# A table of computed longitudinal speed of sound and shear modulus for crystals that contain carbon

The table lists 14 crystals that contain carbon with their longitudinal speed of sound and shear modulus. We calculated these values with PBE, using the unnamed code. The mean atomic mass follows from the composition. It is not an output of the calculations.

| crystal | mean atomic mass (u) | longitudinal speed of sound (km/s) | shear modulus (GPa) |
|---|---|---|---|
| Ta4Si3C (Pm-3m) | 102.5 | 5.26 | 89.43 |
| Hf4CN3 (Pm-3m) | 96.0 | 6.03 | 170.06 |
| Hf4C3N (Pm-3m) | 95.5 | 6.23 | 190.96 |
| GaCd3C (Pm-3m) | 83.8 | 3.25 | 11.37 |
| Ta2NbC3 (P-3m1) | 81.8 | 7.02 | 209.98 |
| Ge7C (P-43m) | 65.1 | 5.11 | 48.97 |
| Ag2CS3 (Cmc2_1) | 54.0 | 2.93 | 8.91 |
| CdCO3 (R-3c) | 34.5 | 5.25 | 31.85 |
| Sc2CN (P4/mmm) | 29.0 | 9.00 | 110.95 |
| Sc4C3N (Pm-3m) | 28.7 | 8.59 | 89.79 |
| TiSiC2 (P-4m2) | 25.0 | 8.67 | 61.67 |
| CoCO3 (R-3c) | 23.8 | 6.65 | 50.39 |
| MnCO3 (R-3c) | 23.0 | 6.46 | 41.03 |
| SiC (zinc blende) | 20.0 | 12.06 | 186.16 |

A higher longitudinal speed of sound usually goes with a higher shear modulus in this set. The trend does not hold for TiSiC2 and Hf4C3N. TiSiC2 has a longitudinal speed of sound of 8.67 km/s, which is higher than the 6.23 km/s of Hf4C3N. Its shear modulus of 61.67 GPa is still lower than the 190.96 GPa of Hf4C3N. The comparison of Sc2CN with Ta2NbC3 gives another counterexample. For Sc2CN, the longitudinal speed of sound is 9.00 km/s, and for Ta2NbC3, it is 7.02 km/s. Despite the higher longitudinal speed of sound, Sc2CN has a shear modulus of 110.95 GPa, which is lower than the 209.98 GPa of Ta2NbC3. At 209.98 GPa, Ta2NbC3 shows the highest shear modulus of the set. Ag2CS3 shows the lowest, with 8.91 GPa. The 4 crystals that contain nitrogen have a mean shear modulus of 140.44 GPa. The remaining crystals average 73.98 GPa.